**Computed volume per atom, bulk modulus and maximum zone-centre phonon frequency without LO shift of crystals that contain zinc**

The table below holds calculated values of volume per atom, bulk modulus and maximum zone-centre phonon frequency without LO shift for 17 crystals that contain zinc. All of them come from MACE-MPA-0 runs in MACE 0.3.16.

| crystal | structure | volume per atom (Å³) | bulk modulus (GPa) | max. phonon at Γ, no LO shift (cm⁻¹) |
|---|---|---|---|---|
| ZnAl2P2I2 | C2 | 29.6 | 20 | 437 |
| ZnSe | zinc blende | 23.7 | 58 | 191 |
| MgZn2HgS4 | P3m1 | 22.6 | 58 | 358 |
| Zn4TeS3 | P3m1 | 22.3 | 57 | 303 |
| CeZnCu | Imm2 | 19.8 | 66 | 164 |
| Mg6ZnS7 | R-3m | 17.6 | 72 | 397 |
| Mg2ZnPd | P4/mmm | 16.7 | 66 | 258 |
| Li2ZnSi3 | P3m1 | 15.7 | 69 | 328 |
| ZnAl4Ni | I422 | 15.0 | 108 | 318 |
| SrZnO2 | P4/mmm | 14.2 | 107 | 454 |
| ZnCo2Sn | P4/mmm | 13.5 | 149 | 191 |
| Ca3ZnO4 | R-3m | 13.0 | 117 | 536 |
| Zn2FeRu3Si2 | I4mm | 13.0 | 176 | 319 |
| ZnFe6Ge | P2/m | 12.5 | 148 | 263 |
| Mg2Zn5O7 | R3m | 12.4 | 126 | 552 |
| Zn4Ga2O7 | P6_3/mmc | 11.7 | 147 | 609 |
| ZnFe2B2 | Cmmm | 9.1 | 182 | 872 |

ZnAl2P2I2 shows the lowest bulk modulus, 20 GPa, and ZnFe2B2 the highest, 182 GPa. Crystals with a higher bulk modulus mostly have a smaller volume per atom. ZnCo2Sn and Mg2Zn5O7 go against this tendency: ZnCo2Sn has the higher bulk modulus (149 GPa against 126 GPa), yet its volume per atom is larger (13.5 Å³ against 12.4 Å³). The 3 crystals that contain iron have a mean bulk modulus of 169 GPa, the others one of 87 GPa.